## Crystals that contain lanthanum compared by volume per atom and density

We calculated the volume per atom and density for 11 crystals that contain lanthanum, using r2SCAN in GPAW, and collected the results in the table that follows. Keep in mind that the mean atomic mass is fixed by the formula and isn't calculated.

| crystal | structure | volume per atom (Å³) | mean atomic mass (u) | density (g/cm³) |
|---|---|---|---|---|
| LaB6 | Pm-3m | 10.2 | 29 | 4.73 |
| KLaSn2O6 | P4/mmm | 13.3 | 51 | 6.38 |
| NaLaZr2O6 | Fm-3m | 13.9 | 44 | 5.26 |
| LaLuO3 | P3m1 | 14.6 | 72 | 8.21 |
| La2SnPbO6 | P4/mmm | 15.2 | 70 | 7.63 |
| Ba2LaAu3O7 | Pmmm | 16.6 | 86 | 8.58 |
| LaRu2P2 | I4/mmm | 17.8 | 81 | 7.51 |
| LaCd2 | P6/mmm | 26.7 | 121 | 7.53 |
| LaGaSb2 | C222_1 | 27.9 | 113 | 6.73 |
| LaSnPb2 | P4/mmm | 29.4 | 168 | 9.50 |
| Rb2LaAgCl6 | Fm-3m | 32.4 | 63 | 3.23 |

The mean atomic mass and the volume per atom go the same way on the whole, in that the higher the one, the larger the other, as a rule rather than without fail. The tendency does not hold for every pair. Ba2LaAu3O7 has the higher mean atomic mass (86 u against 63 u for Rb2LaAgCl6), yet its volume per atom of 16.6 Å³ is smaller than that of Rb2LaAgCl6, at 32.4 Å³.